Crystals of space group P2/c: lattice parameter b, band gap and lattice parameter c

Calculations with SIESTA at the vdW-DF-cx level furnish the lattice parameter b, band gap and lattice parameter c of the 7 crystals of space group P2/c collected in the following table. The column giving the mean atomic mass is derived from the formula, not from the calculations.

```
crystal,b (Å),band gap (eV),mean atomic mass (u),c (Å)
SnI4,8.121,0.0,125.3,6.92
TiBr4,7.578,1.7,73.5,6.24
HfCl4,7.370,3.8,64.1,6.11
ZnWO4,5.738,2.8,52.2,4.94
SnCl4,7.246,2.0,52.1,6.19
ZrCl4,7.392,3.5,46.6,6.15
TiCl4,7.222,2.4,37.9,5.88
```

The lattice parameter b and the lattice parameter c broadly rise together: where the one is larger, the other is usually larger as well. Compare HfCl4 with SnCl4: the lattice parameter b is larger for HfCl4 (7.370 Å, against 7.246 Å), whereas the lattice parameter c is smaller (6.11 Å, against 6.19 Å). No crystal in the table exceeds SnI4 in lattice parameter c (6.92 Å), and none falls below ZnWO4 (4.94 Å). Down the group, the lattice parameter c follows no single direction: TiCl4 5.88 Å, ZrCl4 6.15 Å, HfCl4 6.11 Å.